# Formation energy and volume per atom computed for crystals that contain selenium

The table lists formation energy and volume per atom for 15 crystals that contain selenium, calculated with SevenNet-l3i5 in SevenNet. Mean atomic mass is listed for reference. It is determined by the formula and not by the calculations.

| crystal | structure | formation energy (eV/atom) | volume per atom (Å³) | mean atomic mass (u) |
|---|---|---|---|---|
| MnBe3Se4 | P-43m | −0.683 | 19.67 | 50 |
| Cr2CuSe4 | spinel | −0.498 | 20.10 | 69 |
| GaW4Se8 | F-43m | −0.442 | 20.88 | 111 |
| Pd3Bi2Se2 | R-3m | −0.326 | 21.75 | 128 |
| LiInSe2 | I4_1/amd | −0.770 | 22.56 | 70 |
| ZrTi3Se8 | C222 | −1.001 | 23.26 | 72 |
| Bi2SeCl2O | P-4m2 | −0.601 | 23.57 | 97 |
| Zn7Te2Se2S3 | Imm2 | −0.655 | 23.70 | 69 |
| AlInCu2Se4 | I-4 | −0.540 | 23.75 | 73 |
| Mg2TeSe | P4/nmm | −0.987 | 23.81 | 64 |
| HgCdSe2 | P4/mmm | −0.263 | 24.18 | 118 |
| Mg2Cd2SeS3 | P3m1 | −1.000 | 25.53 | 56 |
| PbSeS | P4/mbm | −0.309 | 26.10 | 106 |
| Cd8Te3Se3S2 | Pmm2 | −0.417 | 27.05 | 99 |
| MgHgSe2 | P3m1 | −0.709 | 28.99 | 96 |

Crystals with a higher mean atomic mass mostly have a higher formation energy as well. The tendency does not hold for ZrTi3Se8 compared with MnBe3Se4. Although the mean atomic mass of ZrTi3Se8 is higher (72 u against 50 u), its formation energy, −1.001 eV/atom, is lower than the −0.683 eV/atom of MnBe3Se4. The highest formation energy in the table belongs to HgCdSe2 (−0.263 eV/atom), the lowest to ZrTi3Se8 (−1.001 eV/atom). Mean formation energy: −0.899 eV/atom for the 3 crystals that contain magnesium, −0.542 eV/atom for the remaining crystals.